Calculations with SevenNet-0 in SevenNet 0.13.0 gave bulk modulus, Young's modulus and formation energy for 20 crystals of space group Cm. The results are listed below.

| crystal | bulk modulus (GPa) | Young's modulus (GPa) | formation energy (eV/atom) |
|---|---|---|---|
| Al2In2BP5 | 82.0 | 79.3 | -0.2834 |
| Al3Ga4InN8 | 181.5 | 230.1 | -0.7651 |
| CuAgSi4As6 | 61.5 | 40.9 | -0.0438 |
| AlGaIn2O6 | 107.2 | 96.9 | -1.9320 |
| AlGaInAs3 | 53.3 | 61.1 | -0.3608 |
| Mg2In2CdSiO8 | 127.5 | 114.3 | -2.0422 |
| Cd3Hg3Se2S4 | 47.1 | 35.3 | -0.3881 |
| Zr2HfNb2N5 | 288.8 | 240.8 | -1.4582 |
| Zn2CuO3 | 128.3 | 75.2 | -1.0988 |
| Si5Ge3PbC3 | 90.2 | 70.9 | 0.2334 |
| AlGa3S6 | 65.3 | 67.5 | -0.7003 |
| MgZn2Cd2O5 | 109.1 | 84.0 | -1.5150 |
| Al2Ga3InAs4N2 | 58.9 | 60.1 | -0.2489 |
| AlIn4BiP4 | 49.2 | 54.6 | -0.1876 |
| NbAsP | 119.4 | 98.1 | -0.5857 |
| In2GeSnO7 | 97.9 | 102.8 | -1.6090 |
| Zn5Te3Se2 | 47.3 | 44.9 | -0.5693 |
| Al3In3SbAs4P | 54.4 | 58.8 | -0.3321 |
| YSc2InO6 | 127.6 | 84.5 | -3.0049 |
| Zr2HfNbO8 | 151.6 | 79.4 | -3.1658 |

Sorted by Young's modulus, the crystals show a mostly falling formation energy. A crystal with a higher Young's modulus usually has a lower formation energy. Al3Ga4InN8 and Zr2HfNbO8 break the trend. The Young's modulus is higher for Al3Ga4InN8 (230.1 GPa) than for Zr2HfNbO8 (79.4 GPa). The formation energy is higher for Al3Ga4InN8 (-0.7651 eV/atom) than for Zr2HfNbO8 (-3.1658 eV/atom). The formation energy is highest for Si5Ge3PbC3 (0.2334 eV/atom) and lowest for Zr2HfNbO8 (-3.1658 eV/atom). Whether all these crystals can be made is not shown by this kind of calculation. Some are known only on paper.